### Table of mean nearest-neighbour distance, minimum optical phonon frequency and maximum zone-centre phonon frequency without LO shift for crystals of two elements

Using UPET 0.3.1 with PET-OMat-S, we computed mean nearest-neighbour distance, minimum optical phonon frequency and maximum zone-centre phonon frequency without LO shift for 8 crystals of two elements. The values follow.

| crystal | mean nearest-neighbour distance (Å) | min. optical phonon at Γ (cm⁻¹) | max. phonon at Γ, no LO shift (cm⁻¹) |
|---|---|---|---|
| Ta6C5 (C2/m) | 2.15 | 125.5 | 699.6 |
| Ni2Pt (P-3m1) | 2.51 | 91.8 | 268.6 |
| RhRu3 (Cu3Au type) | 2.69 | 115.3 | 169.0 |
| TaRu3 (Cu3Au type) | 2.76 | 104.7 | 188.5 |
| NbZn3 (Cu3Au type) | 2.79 | 145.1 | 234.4 |
| InPd (WC type) | 2.80 | 113.1 | 186.6 |
| Au3Pb (Fm-3m) | 3.00 | 62.2 | 87.3 |
| PbSb (P4/mmm) | 3.15 | -26.1 | 81.8 |

Values of mean nearest-neighbour distance run from 2.15 Å (Ta6C5) up to 3.15 Å (PbSb). Crystals whose mean nearest-neighbour distance is larger tend to have a lower maximum zone-centre phonon frequency without LO shift. Compared with RhRu3, NbZn3 has a larger mean nearest-neighbour distance (2.79 Å, 2.69 Å) and still a higher maximum zone-centre phonon frequency without LO shift (234.4 cm⁻¹, 169.0 cm⁻¹). A negative entry in this table stands for an imaginary phonon frequency and shows that the structure is unstable as given.